The table lists the gap between filled and empty levels and defect formation energy of 16 point defects in crystals that contain silicon. All values were calculated with r2SCAN in GPAW 26.7.0.

```
crystal     crystal structure                                             defect  gap between filled and empty levels (eV)  defect formation energy (eV)
SiGe3Sn2N8                 Pm  Si-on-Ge antisite (site 1 of 3), cell of 28 atoms                                      1.93                         -2.62
BaTiSi3O9               P-6c2                  Ti interstitial, cell of 29 atoms                                      0.06                          3.14
Si3Ge5                   P3m1                  Kr interstitial, cell of 33 atoms                                      0.14                          6.20
SiGe              zinc blende                  Ge interstitial, cell of 33 atoms                                      0.40                          4.09
Si5Ge7N16                  P1                   N interstitial, cell of 29 atoms                                      1.19                          4.95
Co4Si3Ge                   R3                Ge-on-Si antisite, cell of 32 atoms                                      0.00                          0.96
BaSi2                  P4_332                       Si vacancy, cell of 23 atoms                                      0.00                          0.99
SiGe2                I4_1/amd                       Si vacancy, cell of 29 atoms                                      0.00                          3.27
Si5SnC6                    C2   Si-on-C antisite (site 3 of 3), cell of 36 atoms                                      1.18                          3.49
Si14GeSn                P-42m         Si vacancy (site 3 of 5), cell of 31 atoms                                      0.81                          3.05
SiGe9                     I-4                Ge-on-Si antisite, cell of 40 atoms                                      0.53                         -0.04
Si7Ge                   I-42m                       Ge vacancy, cell of 31 atoms                                      0.00                          3.77
TiSiO4                  F-43m                       Si vacancy, cell of 23 atoms                                      0.00                         17.46
SnSiO4                   Cmmm                       Si vacancy, cell of 23 atoms                                      0.00                         14.12
SiGe3C4                    Cm          C vacancy (site 4 of 4), cell of 31 atoms                                      0.20                          3.04
HfSiC2                    R3m                   H interstitial, cell of 29 atoms                                      0.00                          0.99
```

In this set, the gap between filled and empty levels did not follow the defect formation energy in any clear way. The 4 crystals that contain tin averaged 0.98 eV in gap between filled and empty levels, while all other crystals averaged 0.21 eV.